Mean nearest-neighbour distance and density for a set of crystals of space group R-3m

For 13 crystals of space group R-3m, we calculated the mean nearest-neighbour distance and density with PET-OMAD-S as implemented in UPET. The mean atomic mass follows from the formula alone and does not come from the calculations.

| crystal | mean nearest-neighbour distance (Å) | mean atomic mass (u) | density (g/cm³) |
|---|---|---|---|
| Si4C | 2.0781 | 25 | 2.62 |
| YZn | 2.9726 | 77 | 5.33 |
| Bi2Te3 | 3.1243 | 160 | 8.24 |
| MgHfAs2 | 2.7100 | 88 | 7.28 |
| TiWC2 | 2.1511 | 64 | 10.59 |
| Al3Cu | 2.6358 | 36 | 4.08 |
| ZrTa6C7 | 2.2246 | 90 | 13.41 |
| Lu2Zn17 | 2.5695 | 77 | 8.54 |
| BeB12C2 | 1.6375 | 11 | 2.43 |
| Nb2CN | 2.1876 | 53 | 8.12 |
| Zr2VB6 | 1.9902 | 33 | 5.89 |
| TiNb | 2.8573 | 70 | 6.73 |
| MgZn | 2.8512 | 45 | 4.19 |

Bi2Te3 shows the largest mean nearest-neighbour distance, 3.1243 Å. At the other end, BeB12C2 has the smallest mean nearest-neighbour distance, 1.6375 Å. The mean nearest-neighbour distance mostly increases with the mean atomic mass, so a higher mean atomic mass usually means a larger mean nearest-neighbour distance. A departure from this pattern appears for ZrTa6C7 and TiNb. The mean atomic mass is higher for ZrTa6C7 (90 u) than for TiNb (70 u), yet the mean nearest-neighbour distance is smaller for ZrTa6C7 (2.2246 Å) than for TiNb (2.8573 Å).